We calculated the transverse speed of sound, lattice parameter a, Young's modulus and bulk modulus of 10 crystals of space group Cmmm that contain oxygen with r2SCAN. The runs were done in the unnamed code. The table below collects the results.

```
crystal  transverse speed of sound (km/s)  a (Å)  Young's modulus (GPa)  bulk modulus (GPa)
W2MoO9                                4.6  7.383                 294.89              187.99
LaWO4                                 2.6  7.165                 140.64              174.12
WMo2O9                                4.9  7.372                 285.71              182.19
HfGeO4                                3.9  6.497                 315.19              237.85
HfSnO4                                3.6  6.779                 267.59              216.56
ZrGeO4                                4.5  6.523                 296.29              229.58
GeSnO4                                4.2  6.428                 302.14              229.75
ZnCdO2                                1.8  7.891                  57.23              115.82
SiGeO4                                5.9  6.045                 451.93              282.64
LuWO4                                 3.0  6.722                 222.43              206.79
```

We observe an inverse trend between the bulk modulus and the lattice parameter a. Exceptions may occur. Compare W2MoO9 with LaWO4. The bulk modulus is higher for W2MoO9 (187.99 GPa against 174.12 GPa). The lattice parameter a is larger for W2MoO9 (7.383 Å against 7.165 Å).